So far I have finished 16 crystals of space group P-3m1. The table shows their formation energy, maximum zone-centre phonon frequency without LO shift and minimum optical phonon frequency, all calculated with r2SCAN in the unnamed code.

| crystal | formation energy (eV/atom) | max. phonon at Γ, no LO shift (cm⁻¹) | min. optical phonon at Γ (cm⁻¹) |
|---|---|---|---|
| LaScAl2O6 | -3.3595 | 865 | 110 |
| Mg2GeO4 | -2.4956 | 802 | 128 |
| ScGa2InO6 | -2.4687 | 687 | 100 |
| YGa2InO6 | -2.4610 | 700 | 94 |
| ScInW2O8 | -2.4598 | 1013 | 25 |
| MgHfIn2O6 | -2.4316 | 687 | 66 |
| Ba2MgS3 | -2.0622 | 295 | 66 |
| AlGaCu2O4 | -1.8901 | 795 | 63 |
| Al3Ir2 | -0.8520 | 369 | 133 |
| Hf2TiSi3 | -0.5512 | 377 | 105 |
| LaSi2Ge2 | -0.2382 | 323 | 94 |
| Cs2PtC2 | -0.2277 | 1829 | 27 |
| Nb2Mo | -0.0746 | 199 | 172 |
| NiAgSn2 | -0.0644 | 206 | 96 |
| NiSn2 | 0.0451 | 197 | 83 |
| Cu2Sn3 | 0.1665 | 168 | 57 |

I see a general tendency for a higher maximum zone-centre phonon frequency without LO shift to go with a lower formation energy. The trend does not hold for Cs2PtC2 and ScGa2InO6. Although the maximum zone-centre phonon frequency without LO shift of Cs2PtC2 is higher (1829 cm⁻¹ compared with 687 cm⁻¹), its formation energy of -0.2277 eV/atom is higher than the -2.4687 eV/atom of ScGa2InO6. The mean formation energy differs between the two groups, at -2.5095 eV/atom for the 7 crystals that contain oxygen and -0.4287 eV/atom for all others.